### The mean nearest-neighbour distance and band gap of crystals that contain aluminium

We calculated the mean nearest-neighbour distance and band gap of 10 crystals that contain aluminium. The method was r2SCAN, and the program was GPAW. The results fill the table below.

```
crystal            mean nearest-neighbour distance (Å)  band gap (eV)
CaAlSi (P-6m2)                                   2.706           0.00
AlCuTe2 (Pmn2_1)                                 2.568           0.47
AlGaIn2O6 (R3)                                   1.978           2.77
AlInB2Sb4 (P-4m2)                                2.450           0.00
BaAlSi (P-6m2)                                   2.862           0.00
YAl3N4 (Pmmm)                                    2.074           2.14
Al2Cu5Pt (R-3m)                                  2.482           0.00
Al2NiMo (Heusler)                                2.596           0.00
V2AlC (P6_3/mmc)                                 2.193           0.00
AlH3 (Fd-3m)                                     1.710           3.82
```

The mean nearest-neighbour distance ranges from 1.710 Å for AlH3 up to 2.862 Å for BaAlSi. Sort the crystals by mean nearest-neighbour distance, and the band gap mostly falls as you go. The tendency does not hold for AlCuTe2 and V2AlC. With 2.568 Å against 2.193 Å, AlCuTe2 has the larger mean nearest-neighbour distance, but with 0.47 eV against 0.00 eV, its band gap is larger.